Calculated values of change in volume per atom and distance to the site's neighbours for point defects in crystals that contain platinum

We calculated the change in volume per atom and distance to the site's neighbours of 12 point defects in crystals that contain platinum with CHGNet 0.3.0 in the chgnet package. The table reports the results.

```
crystal   crystal structure                                             defect  change in volume (%)  mean distance to neighbours (Å)
PtRu3                 P-6m2   16.7% Ag, −1% biaxial strain in the (0001) plane                   3.6                             2.84
Mn2Ni5Pt             P4/mmm                                             20% Cu                   1.7                             2.55
VPt3                 I4/mmm                                           6.67% Au                   1.1                             2.81
Pt8Si7Ge                 Pm                                           7.14% As                   0.9                             2.73
PtMo                   Pmma                                           6.25% Au                   0.7                             2.86
PtIr                   R-3m                         Au-doped, cell of 32 atoms                   0.6                             2.82
K2PtCl4              P4/mmm                         Pd-doped, cell of 28 atoms                   0.3                             2.36
Ni3PtSi4                 Pm  8.33% Co, −1.2% biaxial strain in the (010) plane                  −0.2                             2.47
FeNiPt                 P3m1                                           11.1% Ga                  −0.3                             2.64
Pt2Sn3             P6_3/mmc                                           4.17% Al                  −1.0                             2.98
GdPt2Sn            P6_3/mmc                                           12.5% Al                  −1.0                             2.65
Cu3Pt            Cu3Au type                                             25% Fe                  −1.7                             2.60
```

Of all crystals in the table, Pt2Sn3 with 4.17% Al has the largest distance to the site's neighbours, at 2.98 Å. The smallest distance to the site's neighbours belongs to Pd-doped K2PtCl4, at 2.36 Å. The change in volume per atom does not follow the distance to the site's neighbours in any evident way. Of the crystals in the table, 3 contain nickel. Their distance to the site's neighbours averages 2.55 Å, against 2.74 Å for the others.